Using the unnamed code with PBE, I obtained the density, mean nearest-neighbour distance and maximum atomic spin moment of 6 crystals of four elements, listed in the table below.

\begin{tabular}{lrrr}
\hline
crystal & density (g/cm³) & mean nearest-neighbour distance (Å) & max. spin moment of an atom (μB) \\
\hline
VBiSe2O2 (Cmmm) & 6.6 & 2.214 & 0.654 \\
V2CoNiSi2 (P-4m2) & 5.7 & 2.341 & 0.317 \\
BaCaRu2O6 (Imm2) & 6.3 & 2.101 & 1.052 \\
Cs4PtIrF12 (P-3m1) & 5.2 & 2.246 & 0.495 \\
VCr2AlO6 (R3) & 4.7 & 1.941 & 2.438 \\
Mn2Pt3Ir3B2 (P4mm) & 15.1 & 2.226 & 4.281 \\
\hline
\end{tabular}

- There is a general tendency for the mean nearest-neighbour distance to be smaller when the maximum atomic spin moment is larger.
- For Mn2Pt3Ir3B2 and BaCaRu2O6, the trend is reversed: Mn2Pt3Ir3B2 has the larger maximum atomic spin moment of the two (4.281 μB and 1.052 μB), but the mean nearest-neighbour distance of Mn2Pt3Ir3B2 (2.226 Å) is larger than that of BaCaRu2O6 (2.101 Å).
- The maximum atomic spin moment ranges from 0.317 μB for V2CoNiSi2 to 4.281 μB for Mn2Pt3Ir3B2.